# Table of crystals of space group P4_2/mnm that contain oxygen with minimum direct gaps

The table holds 6 crystals of space group P4_2/mnm that contain oxygen. It lists their minimum direct gaps. Elk 10.4.9 was used to compute these with PBE. The structures used here come from a relaxation with PBEsol. Mean atomic mass is taken from the formula. It is not part of the computed results.

| crystal | mean atomic mass (u) | minimum direct gap (eV) |
|---|---|---|
| SnO2 | 50.2 | 1.0 |
| MgO | 20.2 | 3.5 |
| ZnO | 40.7 | 0.8 |
| GeO2 | 34.9 | 1.5 |
| TiO2 | 26.6 | 1.9 |
| HfO2 | 70.2 | 4.0 |

The minimum direct gap and the mean atomic mass seem unrelated in this set. The minimum direct gap ranges from 0.8 eV to 4.0 eV. The low end is ZnO. The high end is HfO2.